**Maximum gap near the Fermi level and substitution energy for a set of point defects in crystals that contain gallium**

Using VASP at the PBEsol level, we obtained the maximum gap near the Fermi level and substitution energy of 20 point defects in crystals that contain gallium, as listed below.

| crystal | crystal structure | defect | max. gap near the Fermi level (eV) | substitution energy (eV) |
|---|---|---|---|---|
| GaBO3 | R-3c | Si-doped, cell of 40 atoms | 3.68 | 2.56 |
| AlGaO3 | R3c | In-doped, cell of 40 atoms | 3.61 | 1.34 |
| GaN | wurtzite | Ti-doped, cell of 48 atoms | 2.04 | -0.35 |
| ZnGaPS | R3m | N-doped, cell of 28 atoms | 1.55 | 2.32 |
| AlGaInN3 | Imm2 | Si-doped, cell of 30 atoms | 1.53 | -1.66 |
| GaInO3 | R32 | Si-doped, cell of 40 atoms | 1.46 | -0.91 |
| GaAlP2 | P-4m2 | As-doped, cell of 32 atoms | 1.41 | 0.27 |
| ScGaInN3 | P3m1 | Zn-doped, cell of 24 atoms | 1.40 | 1.55 |
| Al3Ga2InP6 | Cm | Zn-doped, cell of 36 atoms | 1.33 | 1.09 |
| GaAlN2 | Pm | C-doped, cell of 24 atoms | 1.28 | 3.76 |
| AlGa4InAs2P4 | Cm | Si-doped, cell of 36 atoms | 1.15 | 1.72 |
| Ga2AsP | P-4m2 | Si-doped, cell of 32 atoms | 0.98 | 1.42 |
| Al2Ga3As5 | R3m | P-doped, cell of 40 atoms | 0.85 | -0.15 |
| AlGa2As3 | Imm2 | Zn-doped, cell of 30 atoms | 0.84 | 0.78 |
| Ga2HgTe4 | I-4 | Zn-doped, cell of 35 atoms | 0.73 | 0.50 |
| GaAlAs2 | R3m | Mg-doped, cell of 28 atoms | 0.72 | 0.82 |
| Ga2InN3 | I-4m2 | Si-doped, +2% biaxial strain in the (001) plane, cell of 30 atoms | 0.69 | -0.70 |
| Al3Ga2In3N8 | P3m1 | Cd-doped, cell of 48 atoms | 0.56 | 3.16 |
| AlGaSbAs | R3m | Zn-doped, cell of 28 atoms | 0.39 | 0.47 |
| Sc4GaN5 | R-3m | Al-doped, cell of 40 atoms | 0.21 | -2.12 |

C-doped GaAlN2 shows the highest substitution energy in the set, 3.76 eV, and Al-doped Sc4GaN5 the lowest, -2.12 eV. The substitution energy and the maximum gap near the Fermi level do not appear to be related in any systematic way here. Here, the defects carry no charge, and the energies refer to exchange of atoms with the pure elements.